## Calculated values: formation energy and mean nearest-neighbour distance of crystals of space group Pnma that contain silicon

The table below lists formation energy and mean nearest-neighbour distance for 9 crystals of space group Pnma that contain silicon, calculated with SevenNet-0 in SevenNet. Mean atomic mass comes from the formula alone, not from the calculations.

```
crystal  formation energy (eV/atom)  mean atomic mass (u)  mean nearest-neighbour distance (Å)
Ca2SiO4                     −3.1166                    25                               1.8465
In2SiO5                     −2.0307                    42                               1.8063
ZnSiO3                      −2.0233                    28                               1.8534
HfPdSi                      −0.9578                   104                               2.5712
TiNiSi                      −0.8849                    45                               2.4008
IrSi                        −0.7200                   110                               2.4040
Pd2Si                       −0.6840                    80                               2.4350
Pt2Si                       −0.6446                   139                               2.4155
Ni2Si                       −0.5647                    48                               2.3244
```

Of all entries, HfPdSi has the largest mean nearest-neighbour distance, at 2.5712 Å. In2SiO5 has the smallest, at 1.8063 Å. As a rule, mean nearest-neighbour distance and mean atomic mass go up together here: a larger mean nearest-neighbour distance mostly comes with a higher mean atomic mass.

HfPdSi goes against this: its mean nearest-neighbour distance is larger than that of Pt2Si (2.5712 Å against 2.4155 Å), yet its mean atomic mass is lower (104 u against 139 u). Pd2Si and Pt2Si have nearly the same mean nearest-neighbour distance (2.4350 Å and 2.4155 Å) but clearly different mean atomic mass (80 u and 139 u). The substitution series Ni2Si 2.3244 Å, Pd2Si 2.4350 Å, Pt2Si 2.4155 Å shows no steady direction in mean nearest-neighbour distance.